**Films that contain germanium, calculated surface energy and mean nearest-neighbour distance**

The table below lists the surface energy and mean nearest-neighbour distance of 19 films that contain germanium, calculated with PET-OMat-S in UPET 0.3.1.

```
crystal          crystal structure    film  surface energy (J/m²)  mean nearest-neighbour distance (Å)
LiGe(001)                 I4_1/amd  11.4 Å                    0.4                                2.716
NaCdAu2Ge2(100)               Imm2   8.6 Å                    0.5                                2.713
ZrGe(100)                NiAs type   7.5 Å                    1.4                                2.690
WSiGe(010)                    Pmmn  16.0 Å                    1.6                                2.613
LaCuGe(11-20)             P6_3/mmc   4.3 Å                    1.1                                2.612
TiTaSiGe(100)               Pmn2_1   5.2 Å                    1.6                                2.532
RuMoGe2(100)                  P2_1   9.8 Å                    1.8                                2.487
SiGe2Pb(11-20)                P3m1   4.1 Å                    0.5                                2.470
CoPtSiGe(100)                 P2_1   9.6 Å                    0.7                                2.377
NiSiGe(110)           half-Heusler   7.9 Å                    0.9                                2.373
NiIrSiGe(100)               Pmn2_1   3.5 Å                    1.2                                2.339
Co5Si3Ge2(100)                C2/m  17.9 Å                    0.5                                2.336
Co2SiGe(100)                  P2_1   9.1 Å                    1.4                                2.333
GeSn2C(10-10)               P6_3mc   6.8 Å                    0.6                                2.312
Si2Ge2SnC(010)                Imm2   5.8 Å                    0.9                                2.243
SiGePbC(11-20)                 R3m   3.9 Å                    0.7                                2.042
GeO2(001)                 I4_1/amd   9.1 Å                    1.7                                1.905
ZrGeO4(100)                  I-4m2   7.7 Å                    0.7                                1.873
Si2GeN4(010)                P2_1/m   6.0 Å                    2.3                                1.696
```

The mean nearest-neighbour distance did not follow the surface energy in any clear way here. At the top of the range for mean nearest-neighbour distance was LiGe(001) with 2.716 Å. At the bottom was Si2GeN4(010) with 1.696 Å.